The table below lists the ionisation energy and mean nearest-neighbour distance of 7 films with (100) faces, calculated with PBEsol in VASP.

```
crystal,crystal structure,film,ionisation energy (eV),mean nearest-neighbour distance (Å)
Zn2AgBO4(100),I-42m,9.5 Å,6.46,1.695
K2Zn6O7(100),P4_2/mnm,10.8 Å,5.10,2.012
GaCu2BS4(100),I-4,7.6 Å,5.39,2.014
Sc3AlN4(100),I4/mmm,11.0 Å,3.67,2.110
In3As2N(100),Imm2,8.1 Å,5.09,2.289
Al2Ga2InAs5(100),I-4m2,8.1 Å,5.02,2.460
GaInAs2(100),Pmn2_1,16.5 Å,4.89,2.488
```

On the whole, the mean nearest-neighbour distance is smaller where the ionisation energy is higher, though the tendency is not strict. The tendency does not hold for Al2Ga2InAs5(100) and Sc3AlN4(100). Although the ionisation energy of Al2Ga2InAs5(100) is higher (5.02 eV, compared with 3.67 eV), its mean nearest-neighbour distance of 2.460 Å is larger than the 2.110 Å of Sc3AlN4(100). With values of 5.10 eV and 5.02 eV, K2Zn6O7(100) and Al2Ga2InAs5(100) hardly differ in ionisation energy. Their mean nearest-neighbour distance, however, is 2.012 Å and 2.460 Å respectively.